Crystals that contain barium: minimum direct gap and effective electron mass

The table lists minimum direct gap and effective electron mass for 6 crystals that contain barium, calculated with SCAN in VASP 6.6.1. All geometries come from a prior relaxation with PBEsol. The mean atomic mass is derived from the composition alone, not from the calculations.

```
crystal     structure  minimum direct gap (eV)  electron mass (mₑ)  mean atomic mass (u)
BaCl2            Pnma                      5.6                0.68                    69
BaBr2            Pnma                      4.7                0.64                    99
BaCaHf2O6        Amm2                      4.4                0.63                    63
Ba2SrHf3O9     P4/mmm                      4.4                0.48                    69
BaSrZr2O6        Amm2                      4.1                0.54                    50
Ba2SrSn3O9     P4/mmm                      2.3                0.20                    57
```

The effective electron mass is largest for BaCl2 at 0.68 mₑ and smallest for Ba2SrSn3O9 at 0.20 mₑ. Crystals with a larger effective electron mass mostly have a larger minimum direct gap as well.

BaSrZr2O6 and Ba2SrHf3O9 go against this: BaSrZr2O6 has the larger effective electron mass (0.54 mₑ against 0.48 mₑ), yet its minimum direct gap is smaller, 4.1 eV against 4.4 eV. The 3 crystals that contain strontium have a mean effective electron mass of 0.41 mₑ, the others one of 0.65 mₑ.